Debye temperature and density computed for crystals that contain palladium

For 13 crystals that contain palladium I have put together the Debye temperature and density below. None of these numbers are measured. They come from MACE-MPA-0 calculations run in MACE.

| crystal | structure | elastic Debye temperature (K) | density (g/cm³) |
|---|---|---|---|
| PdPtSi4 | Fdd2 | 368.22 | 7.07 |
| NiCu2Pd3Sn2 | Pmmm | 289.44 | 10.09 |
| AuPdBi4Sb4 | C222 | 106.18 | 9.57 |
| MnNi9PdPt | P4mm | 432.92 | 10.26 |
| TiPd3 | Cu3Au type | 415.10 | 10.08 |
| Pd3Pt | Cu3Au type | 270.55 | 13.85 |
| ThPd3 | P6_3/mmc | 257.54 | 12.23 |
| PdPt3SiGe | Pmma | 159.45 | 14.37 |
| Cu4PdSn | C2 | 262.57 | 9.38 |
| ScPdRu | Imma | 302.09 | 8.15 |
| Ag5PdSn2 | Pmm2 | 179.21 | 9.70 |
| Ni3Pd | P-6m2 | 409.36 | 9.59 |
| Fe2Ni4PdPt | Pm | 416.18 | 10.77 |

PdPt3SiGe has the highest density in the table, at 14.37 g/cm³. The lowest density belongs to PdPtSi4, at 7.07 g/cm³. The Debye temperature does not follow the density in any obvious way in this set. With a density of 9.70 g/cm³, Ag5PdSn2 is very close to Ni3Pd at 9.59 g/cm³. Even so, the Debye temperature of Ag5PdSn2 is 179.21 K, clearly apart from the 409.36 K of Ni3Pd.